### Results for crystals that contain palladium: volume per atom and maximum atomic spin moment

Calculated values of volume per atom and maximum atomic spin moment are given below for 6 crystals that contain palladium. All calculations were performed with r2SCAN in VASP.

| crystal | structure | volume per atom (Å³) | max. spin moment of an atom (μB) |
|---|---|---|---|
| FePdTe2 | P-3m1 | 21.53 | 3.1 |
| MnPd | P4/mmm | 15.07 | 4.2 |
| NiPd | CsCl type | 12.97 | 0.9 |
| Fe2Co2Pd | R3m | 12.35 | 3.0 |
| CoNiCuPd | Pmm2 | 12.07 | 2.1 |
| Ni4Pd | C2/m | 11.54 | 0.8 |

The largest volume per atom in the table is found for FePdTe2 (21.53 Å³), the smallest for Ni4Pd (11.54 Å³). Crystals with a larger volume per atom mostly have a larger maximum atomic spin moment as well.

Not all crystals follow this pattern. For FePdTe2, the volume per atom is 21.53 Å³ and thus larger than the 15.07 Å³ of MnPd, while the maximum atomic spin moment of FePdTe2 (3.1 μB) is smaller than that of MnPd (4.2 μB). Among the listed crystals, 3 contain nickel. Their mean volume per atom is 12.19 Å³, compared with 16.32 Å³ for the rest.